Crystals of space group Pm that contain tin, shear modulus, maximum zone-centre phonon frequency without LO shift, bulk modulus and transverse speed of sound

This table holds the calculated shear modulus, maximum zone-centre phonon frequency without LO shift, bulk modulus and transverse speed of sound of 9 crystals of space group Pm that contain tin. The calculations were done in UPET 0.3.1 at the PET-MAD-S 1.6 level.

```
crystal	shear modulus (GPa)	max. phonon at Γ, no LO shift (cm⁻¹)	bulk modulus (GPa)	transverse speed of sound (km/s)
Si7SnC8	160.0	922.88	201.5	6.43
InCu3Ag2Sn2	18.8	197.71	80.1	1.46
Ge5SnN8	67.1	934.80	155.8	3.55
Si6Ge3Sn7	29.6	442.63	56.2	2.51
Cu6MoSnS8	25.0	405.90	76.7	2.31
Si3Ge2SnN8	86.7	1044.33	173.0	4.34
Pt4SiSn3	40.1	321.26	129.1	1.75
Cu2AgAu3Sn2	15.8	199.41	93.3	1.14
Sn2Te2SeS	10.5	271.71	22.1	1.36
```

The highest maximum zone-centre phonon frequency without LO shift in the table belongs to Si3Ge2SnN8, with 1044.33 cm⁻¹, and the lowest to InCu3Ag2Sn2, with 197.71 cm⁻¹. Crystals with a higher maximum zone-centre phonon frequency without LO shift mostly have a higher transverse speed of sound as well. An exception: Ge5SnN8 has a maximum zone-centre phonon frequency without LO shift of 934.80 cm⁻¹ and Si7SnC8 one of 922.88 cm⁻¹, so the maximum zone-centre phonon frequency without LO shift of Ge5SnN8 is higher. Even so, the transverse speed of sound of Ge5SnN8 (3.55 km/s) is lower than that of Si7SnC8 (6.43 km/s). Among the entries, 3 crystals contain germanium. Their maximum zone-centre phonon frequency without LO shift averages 807.25 cm⁻¹, and that of the other crystals 386.48 cm⁻¹.